# Table of volume per atom, Debye temperature and shear modulus for crystals that contain copper

This table lists the volume per atom, Debye temperature and shear modulus of 9 crystals that contain copper, which I calculated with SevenNet-l3i5 in SevenNet 0.13.0.

| crystal | structure | volume per atom (Å³) | elastic Debye temperature (K) | shear modulus (GPa) |
|---|---|---|---|---|
| CoCu | R-3m | 11.5 | 416.7 | 70 |
| Co2CuPt | P2/m | 12.5 | 329.2 | 65 |
| LiZnCu2 | P4/mmm | 12.8 | 309.4 | 30 |
| Cu3Pt | Cu3Au type | 12.9 | 313.8 | 60 |
| CuRh | WC type | 13.3 | 342.8 | 61 |
| YGaCu2O4 | Imm2 | 13.5 | 388.5 | 41 |
| CuBi2O6 | P4_2/mnm | 13.5 | 276.3 | 30 |
| SrHfCu10 | P6/mmm | 14.8 | 282.5 | 36 |
| BaCuRuAs2 | I-4m2 | 21.1 | 222.8 | 24 |

In this table BaCuRuAs2 reaches the largest volume per atom, 21.1 Å³, while CoCu has the smallest volume per atom, 11.5 Å³. Crystals with a higher shear modulus mostly have a smaller volume per atom. Against this tendency, the volume per atom of YGaCu2O4 (13.5 Å³) is larger than that of LiZnCu2 (12.8 Å³), although YGaCu2O4 has a higher shear modulus (41 GPa against 30 GPa).